The rows hold 6 crystals that contain titanium. Their band gap and effective hole mass are calculated values, obtained with LDA+U in Quantum ESPRESSO. All crystal structures had been relaxed with PBEsol before these calculations. Mean atomic mass comes from the formula alone, not from the calculations.

| crystal | structure | mean atomic mass (u) | band gap (eV) | hole mass (mₑ) |
|---|---|---|---|---|
| TiSi2O6 | C2 | 22.2 | 4.460 | 2.703 |
| BaSrZrTiO6 | Pmm2 | 46.0 | 2.431 | 1.311 |
| ZrTiPb2O6 | P4/mmm | 64.9 | 2.013 | 0.438 |
| TiSnPb2O6 | P4mm | 67.7 | 1.958 | 0.668 |
| BaTi2SnO6 | Pmm2 | 44.8 | 1.599 | 0.647 |
| ZrTiSn2O6 | P4/mmm | 47.3 | 1.536 | 0.348 |

The largest effective hole mass belongs to TiSi2O6 (2.703 mₑ), and the smallest effective hole mass to ZrTiSn2O6 (0.348 mₑ). Crystals with a larger effective hole mass tend to have a larger band gap. TiSnPb2O6 and ZrTiPb2O6 go against this. TiSnPb2O6 has the larger effective hole mass (0.668 mₑ against 0.438 mₑ) but the smaller band gap (1.958 eV against 2.013 eV). Averaged over the 3 crystals that contain tin, the effective hole mass is 0.554 mₑ. Over all other crystals it is 1.484 mₑ.